### Computed Poisson's ratio, elastic constant C44, Young's modulus and mean nearest-neighbour distance of crystals that contain germanium

The table below contains 7 crystals that contain germanium. For each of them it gives the Poisson's ratio, elastic constant C44, Young's modulus and mean nearest-neighbour distance, which were calculated with PBEsol using GPAW.

```json
[
  {"crystal": "SrGaGeH", "structure": "P3m1", "Poisson's ratio": 0.185, "C44 (GPa)": 41.4, "Young's modulus (GPa)": 99, "mean nearest-neighbour distance (Å)": 2.1351},
  {"crystal": "Si7Ge", "structure": "P-4m2", "Poisson's ratio": 0.229, "C44 (GPa)": 71.9, "Young's modulus (GPa)": 147, "mean nearest-neighbour distance (Å)": 2.3629},
  {"crystal": "MgGeAs2", "structure": "I-42d", "Poisson's ratio": 0.312, "C44 (GPa)": 36.2, "Young's modulus (GPa)": 65, "mean nearest-neighbour distance (Å)": 2.4839},
  {"crystal": "TiGe", "structure": "rock salt", "Poisson's ratio": 0.391, "C44 (GPa)": 4.4, "Young's modulus (GPa)": 79, "mean nearest-neighbour distance (Å)": 2.5631},
  {"crystal": "SrPdGe3", "structure": "I4mm", "Poisson's ratio": 0.318, "C44 (GPa)": 39.0, "Young's modulus (GPa)": 90, "mean nearest-neighbour distance (Å)": 2.6515},
  {"crystal": "CsGeBr3", "structure": "R3m", "Poisson's ratio": 0.206, "C44 (GPa)": 11.7, "Young's modulus (GPa)": 27, "mean nearest-neighbour distance (Å)": 2.8828},
  {"crystal": "SrMgGe", "structure": "half-Heusler", "Poisson's ratio": 0.281, "C44 (GPa)": 13.2, "Young's modulus (GPa)": 51, "mean nearest-neighbour distance (Å)": 3.0223}
]
```

As a general tendency, the mean nearest-neighbour distance is smaller where the Young's modulus is higher. Not every pair follows the trend. SrPdGe3, whose Young's modulus is higher than that of MgGeAs2 (90 GPa versus 65 GPa), has a mean nearest-neighbour distance of 2.6515 Å, which is larger than the 2.4839 Å found for MgGeAs2. Of all crystals in the table, SrMgGe has the largest mean nearest-neighbour distance (3.0223 Å) and SrGaGeH the smallest (2.1351 Å).